Comparing effective electron mass and band gap across crystals of space group C2

For 9 crystals of space group C2, we compute the effective electron mass and band gap with PBE, using VASP, and collect the results in the table below.

| crystal | electron mass (mₑ) | band gap (eV) |
|---|---|---|
| LuInSi2O7 | 0.45 | 3.3 |
| Sc3B5N8 | 1.03 | 2.5 |
| Ba2Zn3PbO6 | 0.65 | 2.5 |
| RbTlBi2O4 | 0.60 | 2.0 |
| Cd4P6ICl | 0.32 | 1.1 |
| Zn2GeP2I2 | 0.33 | 0.8 |
| Zn2GeP2Cl2 | 0.42 | 0.8 |
| Zn2GeP2Br2 | 0.40 | 0.6 |
| Al2Ga3Sb5 | 0.02 | 0.3 |

Crystals with a larger effective electron mass tend to have a larger band gap as well. The trend breaks for Zn2GeP2Br2 and Cd4P6ICl. Although the effective electron mass of Zn2GeP2Br2 is larger (0.40 mₑ, compared with 0.32 mₑ for Cd4P6ICl), the band gap of Zn2GeP2Br2 is smaller (0.6 eV, compared with 1.1 eV).